Using SIESTA and PW91, we calculated the band gap and formation energy for 14 crystals that contain cadmium, and the table shows the results.

```json
[
  {"crystal": "MgGa3InCdO8 (R3m)", "band gap (eV)": 1.702, "formation energy (eV/atom)": -1.933},
  {"crystal": "Mg3CdO4 (P3m1)", "band gap (eV)": 1.203, "formation energy (eV/atom)": -2.365},
  {"crystal": "MgCd2Te3 (P3m1)", "band gap (eV)": 1.086, "formation energy (eV/atom)": -0.537},
  {"crystal": "CsCdBr3 (cubic perovskite)", "band gap (eV)": 0.484, "formation energy (eV/atom)": -1.467},
  {"crystal": "Mg2ZnCdO4 (P4/mmm)", "band gap (eV)": 0.231, "formation energy (eV/atom)": -1.976},
  {"crystal": "CdHg4S5 (I-4m2)", "band gap (eV)": 0.000, "formation energy (eV/atom)": -0.415},
  {"crystal": "ZnCdPt2 (P4/mmm)", "band gap (eV)": 0.000, "formation energy (eV/atom)": -0.451},
  {"crystal": "CdAg (CsCl type)", "band gap (eV)": 0.000, "formation energy (eV/atom)": -0.081},
  {"crystal": "CdCuAg (Imma)", "band gap (eV)": 0.000, "formation energy (eV/atom)": 0.035},
  {"crystal": "Cd8Se5S3 (C2/m)", "band gap (eV)": 0.000, "formation energy (eV/atom)": -0.552},
  {"crystal": "Li5Cd2 (R-3m)", "band gap (eV)": 0.000, "formation energy (eV/atom)": -0.209},
  {"crystal": "Mg3CdTe3Se (P4/mmm)", "band gap (eV)": 0.000, "formation energy (eV/atom)": -0.785},
  {"crystal": "Cd2Au3 (C2/m)", "band gap (eV)": 0.000, "formation energy (eV/atom)": -0.161},
  {"crystal": "MgCdAuSn (F-43m)", "band gap (eV)": 0.000, "formation energy (eV/atom)": -0.107}
]
```

There is a clear tendency here for a higher formation energy to come with a smaller band gap. The trend does not hold for MgCd2Te3 and Mg2ZnCdO4. With −0.537 eV/atom against −1.976 eV/atom, MgCd2Te3 is the one whose formation energy is higher, but its band gap is larger (1.086 eV against 0.231 eV).